# Band gaps across a set of crystals that contain yttrium

Using GPAW 26.7.0 with rSCAN, the band gaps were calculated for 10 crystals that contain yttrium, and the results are collected in the table below. For the relaxation of the crystal structures, PBEsol was used, a different method from the one behind these values. The mean atomic mass is included for comparison. It is found from the formula rather than from the calculations. These results do not show whether each crystal can be produced in practice, and some of the structures exist only on paper.

```
crystal             mean atomic mass (u)  band gap (eV)
YAsO4 (I4_1/amd)                   37.97            4.6
YAl2GaO6 (R32)                     30.86            3.3
LiY3TeSeS3 (P-6)                   64.05            1.9
Y2AlInN4 (P3m1)                    46.96            1.5
LaYAl2O6 (R32)                     37.78            5.1
YSc (WC type)                      66.93            0.0
YPO4 (I4_1/amd)                    30.65            6.6
YAl2 (cubic Laves)                 47.62            0.0
Y2AlGa3N6 (P3m1)                   41.50            1.5
Na3CaYSe4 (P-43m)                  57.09            3.1
```

If the table is split, the 4 crystals that contain oxygen give a mean band gap of 4.9 eV, and the remaining crystals give 1.3 eV. In most cases, a crystal with a larger band gap has a lower mean atomic mass. Na3CaYSe4 departs from this tendency: its band gap is larger than that of Y2AlGa3N6 (3.1 eV against 1.5 eV), yet its mean atomic mass is higher (57.09 u against 41.50 u). Likewise, LiY3TeSeS3 does not follow the pattern when it is compared with YAl2. With 1.9 eV for LiY3TeSeS3 and 0.0 eV for YAl2, LiY3TeSeS3 has the larger band gap, but its mean atomic mass is higher (64.05 u against 47.62 u).